Computed band gap and formation energy for crystals of four elements

For 8 crystals of four elements, the band gap and formation energy were calculated with r2SCAN+rVV10 using VASP, and the results are collected below. Mean atomic masses follow directly from the formulas and are not calculation results.

```
crystal	structure	band gap (eV)	mean atomic mass (u)	formation energy (eV/atom)
Mo2Te2SeS	P-6m2	0.0	93.02	-0.544
PtWTe2Se2	Pm	0.0	132.01	-0.198
GaIn7WSe7	P3m1	0.0	100.63	-0.287
AlBSbN	Cm	0.0	43.39	-0.207
Ga2GeSb2Se7	P3m1	0.2	84.03	-0.349
GeBiSb3Se7	P3m1	0.3	99.97	-0.289
ScSbTe2S	R3m	0.4	90.80	-0.927
MgAgBO3	P6_3/mmc	1.2	31.83	-2.167
```

- The formation energy is usually lower where the band gap is larger.
- The trend does not hold for GeBiSb3Se7 and Mo2Te2SeS, among others: GeBiSb3Se7 has the larger band gap of the two (0.3 eV against 0.0 eV) but a higher formation energy (-0.289 eV/atom against -0.544 eV/atom).
- Grouping the crystals by whether they contain selenium gives a mean band gap of 0.1 eV for the 5 that do and 0.5 eV for the others.

These results do not establish that every crystal listed can be made. Some exist only as computed structures.